## Maximum gap near the Fermi level and maximum atomic spin moment of point defects in crystals that contain silicon

The table below lists 11 point defects in crystals that contain silicon with their maximum gap near the Fermi level and maximum atomic spin moment, all calculated with r2SCAN in GPAW 26.7.0.

| crystal | crystal structure | defect | max. gap near the Fermi level (eV) | max. spin moment of an atom (μB) |
|---|---|---|---|---|
| Si3SnC4 | P-43m | Al-doped, cell of 64 atoms | 1.98 | 0.024 |
| ZnCdSiGeO6 | R3 | Al-doped, cell of 40 atoms | 3.09 | 0.064 |
| Zr3Si3N8 | R3 | Ge-doped, cell of 28 atoms | 0.68 | 0.095 |
| Si3N4 | P6_3/m | N vacancy (site 1 of 2), cell of 27 atoms | 2.55 | 0.119 |
| Mg2SiSnN4 | Pc | N vacancy (site 1 of 4), cell of 31 atoms | 1.16 | 0.149 |
| Mg2SiGeN4 | I-4 | Mg vacancy (site 2 of 2), cell of 39 atoms | 3.04 | 0.159 |
| KAlSiO4 | P6_3 | Sb-doped, cell of 42 atoms | 2.29 | 0.159 |
| SiO2 | P3_221 | 11.1% Sb | 3.21 | 0.205 |
| SiGe5N8 | Pm | C-doped, cell of 28 atoms | 1.33 | 0.265 |
| SrSiO3 | cubic perovskite | Sb-doped, cell of 40 atoms | 2.28 | 0.280 |
| SnSiO4 | C222_1 | Sn vacancy, cell of 23 atoms | 1.61 | 0.516 |

The Sn vacancy in SnSiO4 has the largest maximum atomic spin moment in the table at 0.516 μB, and Al-doped Si3SnC4 the smallest maximum atomic spin moment at 0.024 μB. The maximum atomic spin moment does not follow the maximum gap near the Fermi level in any clear way across these crystals.